Below you will find electron affinity and surface energy of 6 films with (11-20) faces that contain nitrogen. The numbers come from LDA calculations run in the unnamed plane-wave code.

```json
[
  {"crystal": "Zr2SN2(11-20)", "crystal structure": "P6_3/mmc", "film": "7.1 Å", "electron affinity (eV)": 4.31, "surface energy (J/m²)": 1.79},
  {"crystal": "Y2ScInN4(11-20)", "crystal structure": "R-3m", "film": "5.0 Å", "electron affinity (eV)": 3.29, "surface energy (J/m²)": 2.59},
  {"crystal": "In4As3N(11-20)", "crystal structure": "R3m", "film": "8.1 Å", "electron affinity (eV)": 4.64, "surface energy (J/m²)": 0.44},
  {"crystal": "MgSnN2(11-20)", "crystal structure": "R3m", "film": "5.1 Å", "electron affinity (eV)": 5.05, "surface energy (J/m²)": 1.66},
  {"crystal": "BN(11-20)", "crystal structure": "wurtzite", "film": "6.4 Å", "electron affinity (eV)": 3.24, "surface energy (J/m²)": 2.86},
  {"crystal": "Ga5AsP2N2(11-20)", "crystal structure": "R3m", "film": "5.4 Å", "electron affinity (eV)": 4.71, "surface energy (J/m²)": 0.76}
]
```

- BN(11-20) comes out on top for surface energy with 2.86 J/m², while In4As3N(11-20) sits at the bottom with 0.44 J/m².
- Sorting by surface energy mostly sorts by electron affinity in reverse: crystals with a higher surface energy generally show a smaller electron affinity.
- Compare MgSnN2(11-20) with In4As3N(11-20): MgSnN2(11-20) has the higher surface energy, 1.66 J/m² against 0.44 J/m², and still its electron affinity is larger, 5.05 eV against 4.64 eV.